Calculated minimum optical phonon frequency, birefringence and electronic permittivity of crystals that contain nitrogen

For 19 crystals that contain nitrogen we ran r2SCAN calculations in the unnamed plane-wave code. The table shows the resulting minimum optical phonon frequency, birefringence and electronic permittivity. Unlike the other columns, the mean atomic mass is taken from the formula and not from the calculations.

```
crystal	min. optical phonon at Γ (cm⁻¹)	birefringence, extraordinary less ordinary index	mean atomic mass (u)	electronic relative permittivity
Li5NCl2 (R-3m)	104	-0.021	15	3.38
Y2CN2O2 (P-3m1)	121	0.281	36	3.80
Si3N4 (P6_3/m)	185	0.020	20	4.00
Ca3LiMgB3N6 (R-3m)	128	-0.033	19	4.16
MgBe2N2 (P-3m1)	329	0.060	14	4.37
Al2BN3 (P6_3mc)	124	-0.033	18	4.48
Si5GeN8 (I-4)	232	0.002	23	4.52
Al4CN2O (I-42m)	316	-0.014	20	4.62
Ca2SiGeN4 (I-4)	147	-0.052	30	4.91
ScAl2N3 (P3m1)	78	-0.020	23	5.05
ScAl2N3 (P6_3mc)	76	-0.014	23	5.06
YAl3Ga2N6 (P3m1)	36	-0.063	33	5.27
AgPN2 (I-42d)	97	-0.056	42	5.52
ZnGa2GeN4 (I-42m)	181	0.006	42	5.56
ScGa5N6 (R3)	144	0.041	40	5.64
Ga4CN2O (I-42m)	170	-0.002	42	5.78
HfZnGa2N4 (I-42m)	162	0.054	55	5.96
CuPN2 (I-42d)	116	-0.030	31	6.07
ScAlN2 (R-3m)	220	-0.027	25	7.13
```

ScAlN2 comes out on top in electronic permittivity, at 7.13, while Li5NCl2 sits at the bottom with 3.38. On the whole, a higher mean atomic mass goes with a higher electronic permittivity in this table. Expect some exceptions. Not every pair follows this. For Y2CN2O2 the mean atomic mass is 36 u and the electronic permittivity is 3.80. For Al4CN2O they are 20 u and 4.62. So the higher mean atomic mass here comes with the lower electronic permittivity.